## A table of minimum direct gap, formation energy, effective hole mass and volume per atom for crystals that contain titanium

In this example we look at 11 crystals that contain titanium. For each of them the table gives the minimum direct gap, formation energy, effective hole mass and volume per atom, all calculated with r2SCAN using VASP 6.6.1.

| crystal | structure | minimum direct gap (eV) | formation energy (eV/atom) | hole mass (mₑ) | volume per atom (Å³) |
|---|---|---|---|---|---|
| HfTiO4 | P2_12_12 | 3.14 | −3.6113 | 1.7 | 11.2 |
| LaTiAlPbO6 | F-43m | 3.08 | −3.1063 | 0.9 | 11.5 |
| HfTiS4 | Pc | 0.86 | −1.5261 | 0.4 | 19.1 |
| TiZnCu2Se4 | I-42m | 0.77 | −0.7194 | 1.6 | 22.0 |
| TiSnF6 | Fm-3m | 2.73 | −3.1751 | 0.7 | 19.4 |
| ZrTiPb2O6 | Fm-3m | 2.92 | −2.6424 | 0.5 | 13.3 |
| ZrHf2TiO8 | I-42m | 3.97 | −3.7224 | 1.6 | 10.9 |
| TiPbSO2 | P4/mmm | 0.39 | −1.9506 | 0.2 | 15.3 |
| La2TiPbO6 | R-3 | 2.47 | −3.0977 | 0.8 | 15.0 |
| Mg2TiSiO6 | R3 | 3.96 | −3.1201 | 1.6 | 9.4 |
| Hf2Ti2SeS7 | Cm | 0.33 | −1.6185 | 0.6 | 21.8 |

Reading down the column, we find that the minimum direct gap is largest for ZrHf2TiO8, at 3.97 eV, and smallest for Hf2Ti2SeS7, at 0.33 eV. The minimum direct gap and the volume per atom generally move in opposite directions here: where the minimum direct gap is larger, the volume per atom is usually smaller.

We should not expect the rule to hold for every pair. For TiSnF6 and TiPbSO2, the minimum direct gap values are 2.73 eV and 0.39 eV, so TiSnF6 has the larger one, but the volume per atom values are 19.4 Å³ and 15.3 Å³, and the volume per atom of TiSnF6 is larger. Among the crystals listed, 3 contain sulfur. Their minimum direct gap averages 0.53 eV, compared with 2.88 eV for the others.